Calculated electron affinity, minimum direct gap and ionisation energy for sheets that contain cadmium

Below are calculated electron affinity, minimum direct gap and ionisation energy for 7 sheets that contain cadmium. Method: HSE06@PBE, program: GPAW. Before these calculations, the structures had been relaxed with PBE+D3(BJ).

```
crystal                          form  electron affinity (eV)  minimum direct gap (eV)  ionisation energy (eV)
CdI2      parallel, I over a deeper I                   3.628                     3.40                   6.825
CdHgBr4                  single layer                   4.468                     3.31                   7.780
CdBiClO2                 single layer                   3.529                     4.35                   7.790
CaCdBr4                      2 layers                   3.792                     4.43                   8.147
Cd2HgCl6                     2 layers                   4.586                     4.03                   8.620
ZnCdCl4                      3 layers                   3.600                     5.15                   8.753
ZnCd2Cl6                 single layer                   3.497                     5.37                   8.870
```

Crystals with a larger minimum direct gap mostly have a smaller electron affinity, though not in every case. CaCdBr4 and CdI2 go against this. CaCdBr4 has the larger minimum direct gap of the two (4.43 eV against 3.40 eV), yet its electron affinity is larger: 3.792 eV against 3.628 eV. Cd2HgCl6 has the largest electron affinity in the table at 4.586 eV, and ZnCd2Cl6 the smallest at 3.497 eV.